In this exercise we look at 10 crystals of 5 elements. For each one, the volume per atom, band gap and maximum atomic spin moment were calculated with PBEsol, using the unnamed code.

\begin{tabular}{lrrrr}
\hline
crystal & structure & volume per atom (Å³) & band gap (eV) & max. spin moment of an atom (μB) \\
\hline
Hf2CoNi2PtSi4 & Cm & 13.783 & 0.0 & 0.2 \\
TiZnCu2Se2S2 & Ama2 & 19.747 & 0.0 & 0.2 \\
MgZnCdCuO4 & Pm & 12.623 & 0.0 & 0.6 \\
HfNbVMoO8 & Pmmm & 11.348 & 0.0 & 1.2 \\
MgHf2CdFe4Re4 & P1 & 14.886 & 0.0 & 1.4 \\
HfMn3Fe3Si5Ge & P1 & 12.323 & 0.0 & 1.5 \\
BaCaGaRuO6 & F-43m & 11.941 & 0.0 & 1.6 \\
Mn2Fe2CoNiPt2 & Pc & 12.563 & 0.0 & 2.8 \\
Sr2Fe2Se2OF2 & I4/mmm & 16.600 & 0.0 & 3.2 \\
NaEuHfWO6 & F-43m & 12.728 & 0.0 & 6.7 \\
\hline
\end{tabular}

In this set of crystals, knowing the volume per atom tells us little about the maximum atomic spin moment. The volume per atom ranges from 11.348 Å³ for HfNbVMoO8 up to 19.747 Å³ for TiZnCu2Se2S2.